## Point defects in crystals that contain zinc: change in volume per atom and maximum gap near the Fermi level

This table contains calculated values of change in volume per atom and maximum gap near the Fermi level for 6 point defects in crystals that contain zinc. The calculations used HSE06 and were carried out in the unnamed plane-wave code.

```
crystal      crystal structure                      defect  change in volume (%)  max. gap near the Fermi level (eV)
ZnAlNO                  Pca2_1  As-doped, cell of 32 atoms                   5.2                               2.603
ZnSnO3                     R-3  Se-doped, cell of 40 atoms                   2.3                               1.540
ZnS                     P6_3mc                    6.25% Sn                   3.4                               1.562
Zn3P2                 P4_2/nmc  Ag-doped, cell of 40 atoms                   0.3                               0.915
ZnTe                    P6_422  Hg-doped, cell of 24 atoms                   1.6                               1.055
Zn2Sn2Sb3As                 C2  Te-doped, cell of 32 atoms                   1.1                               0.297
```

- In general, where the maximum gap near the Fermi level is larger, the change in volume per atom is larger too.
- Compare Ag-doped Zn3P2 (maximum gap near the Fermi level 0.915 eV, change in volume per atom 0.3 %) with Te-doped Zn2Sn2Sb3As (maximum gap near the Fermi level 0.297 eV, change in volume per atom 1.1 %). Here the crystal with the larger maximum gap near the Fermi level has the smaller change in volume per atom.
- Of all entries, As-doped ZnAlNO has the largest change in volume per atom, 5.2 %, and Ag-doped Zn3P2 the smallest, 0.3 %.